Calculations with PBE in GPAW were carried out for 12 point defects in crystals that contain germanium, and the resulting defect formation energy and maximum shift of a host atom are tabulated below.

| crystal | crystal structure | defect | defect formation energy (eV) | max. shift of a host atom (Å) |
|---|---|---|---|---|
| Si8Ge3Sn | P3m1 | Ge-on-Si antisite (site 3 of 8), cell of 36 atoms | -0.024 | 0.045 |
| Si3Ge2 | R3m | Si-on-Ge antisite (site 1 of 4), cell of 40 atoms | -0.119 | 0.047 |
| Si3Ge3N8 | P-6 | N vacancy (next to 3 Ge), cell of 27 atoms | 2.617 | 0.109 |
| SiGe5N8 | I-4 | Ge vacancy (site 2 of 2), cell of 27 atoms | 7.592 | 0.141 |
| Si2GeC3 | P3m1 | C vacancy (next to 1 Ge and 3 Si), cell of 23 atoms | 3.489 | 0.159 |
| SiGe7 | Cm | Ge interstitial, cell of 33 atoms | 2.616 | 0.162 |
| Si2Ge | Imm2 | Si vacancy (next to 2 Ge and 2 Si), cell of 29 atoms | 3.197 | 0.244 |
| Si3Ge | R-3m | Si vacancy (next to 3 Ge and 1 Si), cell of 31 atoms | 2.396 | 0.255 |
| SiGe3 | P3m1 | Ge vacancy (site 3 of 6), cell of 31 atoms | 2.180 | 0.456 |
| Si5Ge3C2 | C2 | Si vacancy (site 1 of 3), cell of 29 atoms | 3.329 | 0.685 |
| GeSb2Te4 | – | Te-on-Sb antisite (site 2 of 2), sheet, cell of 28 atoms | 0.865 | 0.694 |
| Ge | P4_32_12 | Ge vacancy (site 1 of 2), cell of 23 atoms | 1.884 | 0.769 |

The highest defect formation energy in the table is found for the Ge vacancy in SiGe5N8 (7.592 eV), the lowest for the Si-on-Ge antisite in Si3Ge2 (-0.119 eV). Sorting by the maximum shift of a host atom does not bring the defect formation energy into any recognisable order.